Computed minimum direct gaps of crystals of two elements

VASP 6.6.1 calculations with B3LYP give the minimum direct gaps of the 6 crystals of two elements listed here. Structures were relaxed beforehand with PBE+D3(BJ). Unlike the other columns, the mean atomic mass is fixed by the formula alone.

| crystal | structure | minimum direct gap (eV) | mean atomic mass (u) |
|---|---|---|---|
| Bi2Se3 | R-3m | 0.950 | 131.0 |
| InSe | R3m | 1.255 | 96.9 |
| Bi2Te3 | R-3m | 0.924 | 160.2 |
| SnS2 | CdI2 type | 2.933 | 60.9 |
| AuBr | I4_1/amd | 3.038 | 138.4 |
| SiS2 | P2_1/c | 4.635 | 30.7 |

A higher mean atomic mass tends to go with a smaller minimum direct gap. Compared with InSe, AuBr has a higher mean atomic mass, 138.4 u against 96.9 u, but a larger minimum direct gap, 3.038 eV against 1.255 eV. The minimum direct gap is largest for SiS2, at 4.635 eV, and smallest for Bi2Te3, at 0.924 eV.